Lattice parameter a and band gap across a set of crystals of space group R3 that contain oxygen

The table below lists the lattice parameter a and band gap of 10 crystals of space group R3 that contain oxygen. All values were calculated with r2SCAN+D3(BJ) in the unnamed code.

```
crystal      a (Å)  band gap (eV)
Mg2TiSiO6    4.900          3.947
Mg2HfSiO6    5.039          5.700
Zn2SiSnO6    5.048          3.188
Al3GaIn4O12  5.157          3.070
TiZn2SnO6    5.179          3.223
YV3O6        5.211          0.000
AlGaIn2O6    5.212          2.869
ScGaIn2O6    5.315          3.131
GaIn3O6      5.368          2.106
YIn3O6       5.561          2.646
```

As a rule, crystals with a larger lattice parameter a have a smaller band gap, though the rule does not hold in every case. We can see an exception when we compare ScGaIn2O6 with YV3O6. ScGaIn2O6 has the larger lattice parameter a (5.315 Å against 5.211 Å), and yet its band gap of 3.131 eV is larger than the 0.000 eV of YV3O6. The crystal with the largest lattice parameter a is YIn3O6 (5.561 Å), and the one with the smallest lattice parameter a is Mg2TiSiO6 (4.900 Å).